**Calculated effective electron mass, density, Young's modulus and volume per atom for crystals that contain copper**

Below are the effective electron mass, density, Young's modulus and volume per atom for 12 crystals that contain copper. All values come from PBE calculations that I ran in the unnamed plane-wave code.

| crystal | structure | electron mass (mₑ) | density (g/cm³) | Young's modulus (GPa) | volume per atom (Å³) |
|---|---|---|---|---|---|
| Na3CuCl4 | P-43m | 0.4 | 2.083 | 11.96 | 27.333 |
| Cu4SO | P-43m | 0.6 | 5.112 | 12.76 | 16.364 |
| Na2LiCu3Cl6 | P31m | 0.3 | 2.756 | 17.11 | 22.913 |
| CuAg3I4 | P-43m | 0.2 | 5.441 | 21.33 | 34.136 |
| Cu3AgO2 | R-3m | 1.1 | 6.204 | 28.00 | 14.744 |
| Na6CuAuO4 | Cmmm | 1.1 | 3.556 | 41.05 | 17.994 |
| Cu2SiO3 | Cmc2_1 | 0.7 | 4.460 | 46.31 | 12.607 |
| GaCd2CuS4 | I-42m | 0.1 | 4.504 | 63.33 | 22.415 |
| LiCuS | P-42m | 0.1 | 3.894 | 86.40 | 14.575 |
| NaLiCu2O4 | P-1 | 0.8 | 4.146 | 87.98 | 11.064 |
| ScInCu2O4 | P-3m1 | 0.5 | 5.352 | 112.18 | 13.607 |
| LaHf2CuO6 | P4/mmm | 0.4 | 7.887 | 145.75 | 13.800 |

No crystal in the table exceeds LaHf2CuO6 in Young's modulus (145.75 GPa), and none falls below Na3CuCl4 (11.96 GPa). In general, a larger volume per atom goes with a lower Young's modulus in this set, with some exceptions. I find that GaCd2CuS4 and Cu3AgO2 break the tendency. GaCd2CuS4 has the larger volume per atom (22.415 Å³ to 14.744 Å³), while its Young's modulus, 63.33 GPa, is higher than that of Cu3AgO2, 28.00 GPa. Cu3AgO2 and LiCuS have nearly the same volume per atom (14.744 Å³ and 14.575 Å³) but clearly different Young's moduli (28.00 GPa and 86.40 GPa).